For each of 15 films with (11-20) faces that contain nitrogen, the minimum direct gap, ionisation energy and electron affinity were calculated with PBEsol in VASP and entered in the table below.

| crystal | crystal structure | film | minimum direct gap (eV) | ionisation energy (eV) | electron affinity (eV) |
|---|---|---|---|---|---|
| Y2Al5In3N10(11-20) | – | 8 Å, Y at the surface | 1.46 | 3.68 | 2.2 |
| ScGaN2(11-20) | R3m | 8.3 Å | 1.64 | 4.28 | 2.7 |
| YAl2InN4(11-20) | R3m | 4.7 Å | 1.01 | 4.35 | 3.4 |
| InBAsN(11-20) | R3m | 6.9 Å | 0.40 | 4.75 | 4.5 |
| In20As3P15N2(11-20) | – | 10 Å, N at the surface | 0.76 | 5.07 | 4.3 |
| CdSiN2(11-20) | R3m | 7.8 Å | 0.58 | 5.19 | 4.6 |
| Al3Ga2B5N10(11-20) | – | 7 Å, Ga at the surface | 2.06 | 5.21 | 3.2 |
| AlIn2P2N(11-20) | P3m1 | 7.7 Å | 0.94 | 5.37 | 4.4 |
| Zn7Al7P5S7N2(11-20) | – | 13 Å, N at the surface | 1.71 | 5.39 | 3.7 |
| ZnSnN2(11-20) | P3m1 | 3.4 Å | 1.05 | 5.50 | 4.6 |
| Al2InAsN2(11-20) | P3m1 | 3.5 Å | 1.91 | 5.59 | 3.8 |
| Al5Ga2In3N10(11-20) | – | 8 Å, Ga at the surface | 1.29 | 5.64 | 4.3 |
| AlN(11-20) | wurtzite | 6.2 Å | 2.81 | 5.91 | 3.1 |
| Al2Ga3P4N(11-20) | R3m | 3.7 Å | 2.29 | 5.91 | 3.6 |
| GaAgBrN(11-20) | R3m | 10.0 Å | 0.69 | 6.23 | 5.5 |

The largest minimum direct gap belongs to AlN(11-20) (2.81 eV) and the smallest to InBAsN(11-20) (0.40 eV). On the whole, the electron affinity is smaller where the minimum direct gap is larger. A departure from this is found for Al2Ga3P4N(11-20) and Y2Al5In3N10(11-20). Although the minimum direct gap of Al2Ga3P4N(11-20) is larger (2.29 eV versus 1.46 eV), its electron affinity is larger (3.6 eV versus 2.2 eV). The 9 crystals that contain aluminium have a mean minimum direct gap of 1.72 eV, the remainder one of 0.85 eV.